Here we compare maximum shift of a host atom, defect formation energy, density of states near the Fermi level and outward shift of the neighbours for 7 niobium vacancies. The values come from calculations with PBEsol, run in the unnamed code.

```
crystal  crystal structure                                       defect  max. shift of a host atom (Å)  defect formation energy (eV)  DOS within 0.4 eV of the Fermi level (states/eV per atom)  mean outward shift of neighbours (Å)
Nb3Ga                Pm-3n                 Nb vacancy, cell of 31 atoms                           0.20                          2.00                                                        1.1                                   0.0
NbS2                     –          Nb vacancy, sheet, cell of 35 atoms                           0.15                          3.16                                                        0.7                                   0.2
Nb4Sn3              I4/mmm  Nb vacancy (10-fold site), cell of 34 atoms                           0.18                          2.03                                                        0.6                                   0.0
TiNbB2                Amm2                 Nb vacancy, cell of 27 atoms                           0.10                          5.33                                                        0.5                                   0.0
ZrNb3C4               R-3m   Nb vacancy (site 2 of 2), cell of 31 atoms                           0.06                          5.44                                                        0.3                                   0.0
TaNbVN3                P-6                 Nb vacancy, cell of 35 atoms                           0.05                          4.56                                                        0.3                                   0.0
TiNbB4              P6/mmm                 Nb vacancy, cell of 53 atoms                           0.05                          2.82                                                        0.2                                   0.0
```

In most cases, the maximum shift of a host atom is larger when the density of states near the Fermi level is higher. This is a tendency, not a law. The Nb vacancy in NbS2 goes against this. Its density of states near the Fermi level is higher than that of the Nb vacancy in Nb4Sn3, 0.7 states/eV per atom against 0.6 states/eV per atom. Yet its maximum shift of a host atom is smaller: 0.15 Å against 0.18 Å. Compare the two ends. The Nb vacancy in Nb3Ga shows the highest density of states near the Fermi level, 1.1 states/eV per atom. The Nb vacancy in TiNbB4 shows the lowest density of states near the Fermi level, 0.2 states/eV per atom. Neutral defects are considered. Atoms are exchanged with the pure elements when the energies are computed.